Crystals of space group P6_3/mmc: band gaps

Calculations with r2SCANh, run in VASP 6.6.1, provide the band gaps of the 14 crystals of space group P6_3/mmc in the table below. The crystal structures come from an earlier relaxation with PBEsol. The formula alone fixes the mean atomic mass, so this column does not depend on the calculations.

```
crystal,mean atomic mass (u),band gap (eV)
SiO2,20,6.85
NaLiS,21,4.47
KLiS,26,4.10
TiO2,27,4.63
ScN,29,1.42
AlCuO2,31,3.17
ScGaO3,33,4.43
GaCuO2,41,2.11
RbLiS,41,3.66
YCuO2,46,3.75
SnO2,50,3.32
InCuO2,53,1.45
CsLiS,57,3.48
SrAuAs,120,0.21
```

Of all entries, SiO2 has the largest band gap, at 6.85 eV, and SrAuAs the smallest band gap, at 0.21 eV. As a rule, the mean atomic mass is lower where the band gap is larger. Compare YCuO2 with ScN: the band gap is 3.75 eV for YCuO2 and 1.42 eV for ScN, while the mean atomic mass is 46 u and 29 u. So the crystal with the larger band gap here has the higher mean atomic mass. In the series AlCuO2 3.17 eV, GaCuO2 2.11 eV, InCuO2 1.45 eV, only one element changes, moving down its group, and the band gap decreases at every step.